# Results for films with (110) faces: ionisation energy, surface energy, band gap and electron affinity

The table below collects the ionisation energy, surface energy, band gap and electron affinity of 15 films with (110) faces, all of which were calculated with PBE in GPAW 26.7.0.

| crystal | crystal structure | film | ionisation energy (eV) | surface energy (J/m²) | band gap (eV) | electron affinity (eV) |
|---|---|---|---|---|---|---|
| HfC(110) | zinc blende | 10.7 Å | 3.2 | 1.960 | 0.166 | 3.026 |
| HfSiO4(110) | I4_1/amd | 4.7 Å | 7.8 | 1.181 | 3.940 | 3.877 |
| Sc2Si2O7(110) | C2/m | 10.2 Å | 7.2 | 0.791 | 4.069 | 3.095 |
| SiGeO4(110) | I4_1md | 4.4 Å | 8.7 | 0.775 | 3.070 | 5.580 |
| LiCuH2(110) | I-42d | 9.0 Å | 4.2 | 0.554 | 1.635 | 2.578 |
| AlCuS2(110) | I-42d | 7.6 Å | 5.5 | 0.495 | 1.791 | 3.735 |
| MgSe(110) | zinc blende | 10.5 Å | 6.1 | 0.445 | 2.652 | 3.481 |
| CaV2O6(110) | C2/m | 3.5 Å | 7.0 | 0.337 | 2.613 | 4.412 |
| MgSnPb4S6(110) | P2/m | 10.8 Å | 4.6 | 0.322 | 0.668 | 3.972 |
| ZnS(110) | zinc blende | 3.9 Å | 6.1 | 0.321 | 2.804 | 3.334 |
| GaCuTe2(110) | I-42d | 6.5 Å | 4.9 | 0.286 | 0.519 | 4.411 |
| Na4H3F(110) | P4/mmm | 7.2 Å | 4.3 | 0.207 | 3.491 | 0.812 |
| Cs2KScCl6(110) | Fm-3m | 11.7 Å | 6.6 | 0.168 | 3.697 | 2.900 |
| HgSe(110) | zinc blende | 15.5 Å | 5.3 | 0.153 | 0.165 | 5.144 |
| GePbSe2(110) | P4/mmm | 9.0 Å | 4.5 | 0.150 | 0.514 | 3.937 |

Within this set, Sc2Si2O7(110) has the largest band gap, at 4.069 eV, whereas HgSe(110) has the smallest band gap, at 0.165 eV. As a rough tendency, rather than a strict rule, the ionisation energy is higher for those crystals whose band gap is larger.

LiCuH2(110) runs against this tendency: its band gap of 1.635 eV is larger than that of HgSe(110) (0.165 eV), yet its ionisation energy, 4.2 eV, is lower than the 5.3 eV found for HgSe(110). The comparison of Na4H3F(110) with AlCuS2(110) gives a further exception. Here the larger band gap belongs to Na4H3F(110) (3.491 eV, against 1.791 eV for AlCuS2(110)), while the ionisation energy of Na4H3F(110), at 4.3 eV, is lower than the 5.5 eV found for AlCuS2(110). The mean band gap is 3.693 eV among the 3 crystals that contain silicon and 1.726 eV among those that do not.